## Calculated elastic constant C11 and volume per atom for crystals that contain scandium

We calculated the elastic constant C11 and volume per atom of 20 crystals that contain scandium with rev-vdW-DF2, using CP2K. The results are listed below. The column for mean atomic mass comes from the formula, not from the calculations.

| crystal | mean atomic mass (u) | C11 (GPa) | volume per atom (Å³) |
|---|---|---|---|
| Sc2AlN3 (P-3m1) | 26 | 435 | 10.387 |
| ScInN2 (R-3m) | 47 | 368 | 12.198 |
| Sc3GaC (Pm-3m) | 43 | 238 | 17.687 |
| Sc3InC (Pm-3m) | 52 | 221 | 18.572 |
| ScNiSb (half-Heusler) | 75 | 198 | 19.014 |
| ScPt (CsCl type) | 120 | 185 | 17.684 |
| ScPtSb (half-Heusler) | 121 | 174 | 21.741 |
| Sc3GaSi (Pm-3m) | 47 | 171 | 24.146 |
| Sc3GaGe (Pm-3m) | 55 | 168 | 24.974 |
| ScAuSn (half-Heusler) | 120 | 138 | 22.865 |
| Sc2ZnPd (Heusler) | 65 | 136 | 18.145 |
| ScCu (CsCl type) | 54 | 136 | 16.946 |
| ScZn (CsCl type) | 55 | 108 | 18.507 |
| ScAg (CsCl type) | 76 | 107 | 19.874 |
| ScAl (CsCl type) | 36 | 90 | 19.086 |
| ScCd (CsCl type) | 79 | 88 | 21.808 |
| Sc2Te2Se (R-3m) | 85 | 87 | 27.630 |
| ScSbTeSe2 (R3m) | 90 | 87 | 27.557 |
| Sc4GeTe7 (P-3m1) | 95 | 79 | 29.779 |
| ScGeBiTe4 (R3m) | 120 | 73 | 31.464 |

Of all entries, Sc2AlN3 has the highest elastic constant C11 (435 GPa) and ScGeBiTe4 the lowest elastic constant C11 (73 GPa). Compared pair by pair, the crystal whose elastic constant C11 is higher usually has the smaller volume per atom. The tendency does not hold for ScNiSb and ScCu. Although ScNiSb has a higher elastic constant C11 (198 GPa against 136 GPa), its volume per atom of 19.014 Å³ is larger than the 16.946 Å³ of ScCu. Likewise, the volume per atom of Sc3GaGe is larger than that of ScAl (24.974 Å³ against 19.086 Å³), even though Sc3GaGe has the higher elastic constant C11, 168 GPa against 90 GPa. The 4 crystals that contain tellurium have a mean elastic constant C11 of 82 GPa, the others a mean of 185 GPa. Down the group, the elastic constant C11 falls without a break: Sc3GaC 238 GPa, Sc3GaSi 171 GPa, Sc3GaGe 168 GPa.